# Table of band gap, formation energy and density for crystals of space group R-3

VASP 6.6.1 calculations with LDA gave the band gap, formation energy and density of the 17 crystals of space group R-3 in the table.

```
crystal    band gap (eV)  formation energy (eV/atom)  density (g/cm³)
CuAuSn2            0.000                       -0.14            10.37
Al10CoMo           0.000                       -0.15             4.05
AuRuC2O6           0.000                       -1.08             6.72
LuMo6S8            0.000                       -1.08             6.58
YMo6S8             0.000                       -1.12             5.96
CuSnO3             0.000                       -1.40             7.00
MnCoC2O6           0.000                       -1.45             4.32
AlAuC2O6           1.522                       -1.72             5.74
ZnSnO3             1.551                       -1.87             6.94
AlCuC2O6           1.222                       -1.89             4.06
AlAgC2O6           3.059                       -1.90             4.37
TaPb2BiO6          1.901                       -2.10            10.31
TaNbCu2O6          0.543                       -2.31             7.72
TaNbH2O6           2.092                       -2.38             7.08
Na2TaNbO6          2.409                       -2.94             6.00
Li2TaNbO6          2.880                       -3.00             6.19
LaAlO3             4.047                       -3.47             5.91
```

Down the group, the band gap shows no steady trend: AlCuC2O6 1.222 eV, AlAgC2O6 3.059 eV, AlAuC2O6 1.522 eV. Crystals with a higher formation energy tend to have a smaller band gap. The tendency fails for ZnSnO3 compared with TaNbCu2O6. Its formation energy is higher (-1.87 eV/atom against -2.31 eV/atom), but its band gap is larger (1.551 eV against 0.543 eV).